## Films with (0001) faces: mean nearest-neighbour distance and work function

For 9 films with (0001) faces, we calculated the mean nearest-neighbour distance and work function with PBE in VASP, and the results are gathered in the table below.

| crystal | crystal structure | film | mean nearest-neighbour distance (Å) | work function (eV) |
|---|---|---|---|---|
| Gd(0001) | hcp | 8.7 Å | 3.53 | 3.431 |
| Lu(0001) | hcp | 16.4 Å | 3.39 | 3.355 |
| In(0001) | R-3m | 5.7 Å | 3.35 | 3.947 |
| LiHg3(0001) | P6_3/mmc | 4.8 Å | 3.01 | 3.731 |
| Al3Ge2(0001) | – | 12 Å, Ge at the surface | 2.84 | 4.173 |
| Te(0001) | P3_121 | 9.9 Å | 2.82 | 4.485 |
| Pd(0001) | hcp | 18.5 Å | 2.77 | 5.300 |
| Ti(0001) | – | 9 Å, Ti at the surface | 2.74 | 4.436 |
| Rh(0001) | hcp | 4.4 Å | 2.64 | 5.168 |

Crystals with a larger mean nearest-neighbour distance mostly have a smaller work function, although this is a tendency rather than a strict rule. Not every pair follows this. Although Gd(0001) has a larger mean nearest-neighbour distance than Lu(0001) (3.53 Å against 3.39 Å), its work function is larger (3.431 eV against 3.355 eV). The largest mean nearest-neighbour distance in the table belongs to Gd(0001) (3.53 Å). The smallest mean nearest-neighbour distance belongs to Rh(0001) (2.64 Å).